The volume per atom, formation energy and density of crystals that contain tellurium from calculation

I ran PBEsol calculations in VASP for 7 crystals that contain tellurium, and the table gives their volume per atom, formation energy and density. The mean atomic mass is fixed by the formula of each crystal, so it is not an output of the calculations.

| crystal | structure | volume per atom (Å³) | mean atomic mass (u) | formation energy (eV/atom) | density (g/cm³) |
|---|---|---|---|---|---|
| CdSiTeC | P3m1 | 21.81 | 70.0 | 0.68 | 5.33 |
| Rb2Pd3Te4 | Fddd | 30.36 | 111.2 | -0.61 | 6.08 |
| ZnCd2Hg3Te3S3 | Cm | 28.59 | 114.2 | -0.29 | 6.64 |
| TaCu3Te3Se | R3m | 24.43 | 104.2 | -0.28 | 7.08 |
| Hg5Te2Se2S | Imm2 | 30.44 | 144.8 | -0.16 | 7.90 |
| Mn3TlTe3 | P6_3/m | 21.86 | 107.4 | -0.18 | 8.16 |
| Hg4TeSeS2 | Fmm2 | 24.49 | 134.1 | 0.11 | 9.09 |

In this set, Hg5Te2Se2S has the largest volume per atom and CdSiTeC the smallest volume per atom, with values of 30.44 Å³ and 21.81 Å³. The mean atomic mass and the volume per atom tend to move together in this set: crystals with a higher mean atomic mass usually have a larger volume per atom. Against this trend, Hg4TeSeS2 has a volume per atom of 24.49 Å³, which is smaller than the 30.36 Å³ of Rb2Pd3Te4, although its mean atomic mass of 134.1 u is higher than the 111.2 u of Rb2Pd3Te4. I split the table into the 3 crystals that contain sulfur and the others. The mean volume per atom is 27.84 Å³ in the first group and 24.61 Å³ in the second. I note that some of these crystals exist only on paper, and the calculations do not tell whether they can be made.